For 13 crystals of space group R-3m, the table lists elastic constant C11 and volume per atom. These are calculated values, obtained with PET-MAD-S 1.6 in UPET.

| crystal | C11 (GPa) | volume per atom (Å³) |
|---|---|---|
| ScVN2 | 467.15 | 9.7 |
| Zr5SiN8 | 386.13 | 12.7 |
| Zr3HfN4 | 376.26 | 12.0 |
| Ta2GeC | 277.24 | 14.2 |
| ZrZn2AuPd4 | 173.02 | 15.8 |
| ZnAl4Pd | 163.44 | 17.3 |
| LiNbP2 | 127.06 | 17.0 |
| CaZrPd4Bi2 | 121.30 | 20.6 |
| Y4Te2Se | 88.60 | 29.2 |
| Sr2PBr | 66.92 | 31.8 |
| PtPb3S8 | 61.71 | 25.2 |
| Ga2SbBr | 51.30 | 25.5 |
| K2NaAu3Sb2 | 36.91 | 29.4 |

The elastic constant C11 is highest for ScVN2, at 467.15 GPa, and lowest for K2NaAu3Sb2, at 36.91 GPa. On the whole, crystals with a larger volume per atom have a lower elastic constant C11, though not without exceptions. The trend breaks down for Y4Te2Se and PtPb3S8. Although Y4Te2Se has the larger volume per atom of the two (29.2 Å³ and 25.2 Å³), its elastic constant C11 is higher than that of PtPb3S8 (88.60 GPa and 61.71 GPa). Likewise, Sr2PBr has a volume per atom of 31.8 Å³ and Ga2SbBr one of 25.5 Å³, so the volume per atom of Sr2PBr is larger. Even so, the elastic constant C11 of Sr2PBr (66.92 GPa) is higher than that of Ga2SbBr (51.30 GPa). Averaged over the 3 crystals that contain nitrogen, the elastic constant C11 is 409.85 GPa. For the others it is 116.75 GPa.